Crystals of three elements and their calculated band gaps

This table gives the band gaps of 8 crystals of three elements, as obtained from PBEsol calculations carried out in ABINIT. The crystal structures used here had been relaxed beforehand with PBE. Unlike the other columns, the mean atomic mass does not come from the calculations but simply from the formula.

| crystal | structure | mean atomic mass (u) | band gap (eV) |
|---|---|---|---|
| SiGe4Pb3 | P3m1 | 117.5 | 0.0 |
| ZrWS4 | I-4 | 67.2 | 0.0 |
| ZnGeN2 | P3m1 | 41.5 | 0.0 |
| GaBi3O6 | R3 | 79.3 | 2.2 |
| GaInSb2 | P3m1 | 107.0 | 0.0 |
| SnSiO4 | F-43m | 35.1 | 2.7 |
| Y3GaO6 | R3 | 43.2 | 4.0 |
| ZrSiO4 | I4_1/a | 30.6 | 4.1 |

For the 4 crystals that contain oxygen, the mean band gap comes to 3.2 eV. The other crystals give a mean of 0.0 eV. In most cases, a higher mean atomic mass goes together with a smaller band gap. The trend does not hold for GaBi3O6 and ZnGeN2. Although GaBi3O6 has the higher mean atomic mass of the two (79.3 u against 41.5 u), its band gap is larger than that of ZnGeN2 (2.2 eV against 0.0 eV).